**Worked example: band gaps of crystals that contain scandium**

For 9 crystals that contain scandium, the band gaps are given in the following table. The values were obtained from calculations with WC in FLEUR MaX-R8.1. The structures were not relaxed in these calculations. They had already been relaxed with r2SCAN. No calculation is needed for the mean atomic mass, since it follows from the formula of each crystal.

```
crystal,structure,band gap (eV),mean atomic mass (u)
Sc2AlIn2N5,R3m,1.69,41.7
LaScO3,P3m1,3.48,46.4
Sc3AlInN5,Cm,1.10,34.7
YSc4N5,I4/m,0.00,33.9
LaScAl4,F-43m,0.00,48.6
YSc4AlIn2N8,C2/m,1.10,39.8
Sc4InN5,I4/m,0.90,36.5
ScAlN2,C2/m,0.68,25.0
Sc2CdS4,spinel,0.84,47.2
```

LaScO3 and Sc2CdS4 have nearly the same mean atomic mass, 46.4 u and 47.2 u, but clearly different values of band gap: 3.48 eV for LaScO3 and 0.84 eV for Sc2CdS4. No clear relation between mean atomic mass and band gap can be seen in this table.